**Crystals of space group R-3c: elastic constant C12 and volume per atom**

Below are 9 crystals of space group R-3c with their elastic constant C12 and volume per atom. All values come from MACE-MPA-0 calculations run in MACE 0.3.16.

| crystal | C12 (GPa) | volume per atom (Å³) |
|---|---|---|
| AlInSe3 | 73 | 23.48 |
| AlGaSe3 | 56 | 22.67 |
| AlInS3 | 91 | 19.69 |
| AlGaS3 | 74 | 18.71 |
| Al5Cu | 74 | 15.62 |
| Al5Co | 80 | 14.45 |
| LuYO3 | 2366 | 14.10 |
| LuScO3 | 175 | 13.50 |
| AlInO3 | 233 | 10.25 |

The elastic constant C12 is highest for LuYO3 and lowest for AlGaSe3, with values of 2366 GPa and 56 GPa. There is a general tendency for the elastic constant C12 to be lower in crystals where the volume per atom is larger. AlInS3 goes against this tendency. Its volume per atom is larger than that of Al5Cu (19.69 Å³ against 15.62 Å³), yet its elastic constant C12 is higher (91 GPa against 74 GPa).